In the table, 6 titanium-doped crystals that contain selenium are given with their distance to the site's neighbours and gap between filled and empty levels, which were obtained from PBEsol calculations in VASP 6.6.1.

```
crystal    crystal structure                             defect  mean distance to neighbours (Å)  gap between filled and empty levels (eV)
LaCuSeO               P4/nmm         Ti-doped, cell of 32 atoms                            1.950                                      0.46
TaCu3Se3S                R3m         Ti-doped, cell of 32 atoms                            2.378                                      0.00
VAlSe4                   I-4         Ti-doped, cell of 30 atoms                            2.384                                      0.00
MgScSe2I               I-4m2         Ti-doped, cell of 25 atoms                            2.446                                      0.03
SnSeS                     C2         Ti-doped, cell of 24 atoms                            2.553                                      0.20
HfSe2                      –  Ti-doped, sheet, cell of 36 atoms                            2.571                                      0.26
```

In this table, distance to the site's neighbours and gap between filled and empty levels do not appear to be related in any clear way.